Using GPAW 26.7.0 at the PBEsol level, we obtained the elastic constant C33, lattice parameter a, formation energy and Fermi velocity of 6 crystals of the NiAs type, as listed below.

| crystal | C33 (GPa) | a (Å) | formation energy (eV/atom) | mean Fermi velocity (×10⁵ m/s) |
|---|---|---|---|---|
| HfSe | 268.3 | 3.416 | −1.196 | 5.1 |
| ZrSe | 267.2 | 3.472 | −1.425 | 3.8 |
| NiAs | 241.8 | 3.603 | −0.323 | 5.4 |
| NiSe | 203.7 | 3.652 | −0.288 | 4.2 |
| ScSe | 153.5 | 3.726 | −1.690 | 3.4 |
| AlAs | 155.2 | 3.739 | −0.262 | 6.5 |

At 268.3 GPa, the elastic constant C33 of HfSe is the highest in the table. That of ScSe, 153.5 GPa, is the lowest. With few exceptions, the elastic constant C33 is lower where the lattice parameter a is larger. Exceptions do occur. AlAs has a larger lattice parameter a than ScSe (3.739 Å against 3.726 Å), yet its elastic constant C33 is higher (155.2 GPa against 153.5 GPa).